## Crystals of space group R3: computed effective electron mass and density

The following effective electron mass and density of 14 crystals of space group R3 were calculated with the unnamed plane-wave code at the PBEsol level.

```
crystal	electron mass (mₑ)	density (g/cm³)
Si13Ge	0.26	2.57
Al7As6P	0.31	3.53
AlIn3S6	0.10	4.54
CaMgSn2O6	0.31	5.39
Cu6Hg3As4S12	0.09	5.58
GeSb2O6	1.22	5.64
Na2TaNbO6	0.65	5.81
Mg2HfSiO6	0.58	5.85
Li2TaNbSe6	0.36	5.91
ScGa2InO6	0.30	6.03
NaZr2BiO6	0.66	6.28
ScIn3O6	0.27	6.47
GdGa3O6	0.27	7.16
LuAlIn2O6	0.28	7.51
```

In this set, effective electron masses and densities vary without any clear connection. The density ranges from 2.57 g/cm³ for Si13Ge to 7.51 g/cm³ for LuAlIn2O6. Averaged over the 9 crystals that contain oxygen, the density is 6.24 g/cm³, compared with 4.43 g/cm³ for the rest.